The table covers 9 crystals that contain silicon. Each row gives the net spin moment per atom and degree of spin polarisation near the Fermi level as calculated with PBEsol in VASP 6.6.1.

| crystal | structure | net moment per atom (μB) | degree of spin polarisation (%) |
|---|---|---|---|
| NdAu2Si2 | I4/mmm | 0.68 | 76.35 |
| Cd2MoSiO6 | Fm-3m | 0.15 | 67.19 |
| Co6SiGe2 | P-6 | 0.60 | 64.28 |
| TaMnSi | P-62m | 0.21 | 40.20 |
| GdZnSi | P-6m2 | 2.41 | 21.17 |
| CrIr3Si4 | R3 | 0.09 | 17.50 |
| CrCoSi2 | P2_1 | 0.12 | 9.81 |
| VCrSiC | R3m | 0.09 | 6.43 |
| ZrVSiC | R3m | 0.08 | 0.21 |

ZrVSiC sits at the low end with a degree of spin polarisation near the Fermi level of 0.21 %, and NdAu2Si2 at the high end with 76.35 %. There is a tendency for the net spin moment per atom to be larger where the degree of spin polarisation near the Fermi level is higher. Compare Cd2MoSiO6 with GdZnSi: at 67.19 % against 21.17 %, the degree of spin polarisation near the Fermi level of Cd2MoSiO6 is higher, while its net spin moment per atom of 0.15 μB is smaller than the 2.41 μB of GdZnSi. The 3 crystals that contain chromium have a mean degree of spin polarisation near the Fermi level of 11.25 %, against 44.90 % for the rest.